## Calculated minimum direct gap and electron affinity for sheets that contain molybdenum

Listed below are 8 sheets that contain molybdenum together with their minimum direct gap and electron affinity, each obtained from an LDA calculation in VASP. The geometries used here are not relaxed with the same method as the properties. They come from an earlier relaxation with PBE+D3(BJ).

| crystal | form | minimum direct gap (eV) | electron affinity (eV) |
|---|---|---|---|
| WMoTe4 | single layer | 1.173 | 3.9 |
| MoTeSe | single layer | 1.332 | 3.9 |
| MoSe2 | single layer | 1.563 | 4.0 |
| WMoSe4 | 2 layers | 1.297 | 4.1 |
| WMoS4 | single layer | 1.795 | 4.3 |
| Mo2SeS3 | single layer | 1.706 | 4.3 |
| MoS2 | single layer | 1.793 | 4.4 |
| ZrMo2O8 | single layer | 3.334 | 5.9 |

Crystals with a larger minimum direct gap tend, on the whole, to have a larger electron affinity as well. One departure from the trend involves MoTeSe and WMoSe4. The minimum direct gap is 1.332 eV for MoTeSe and 1.297 eV for WMoSe4, whereas the electron affinity is 3.9 eV and 4.1 eV respectively, so the electron affinity of MoTeSe is smaller despite its larger minimum direct gap.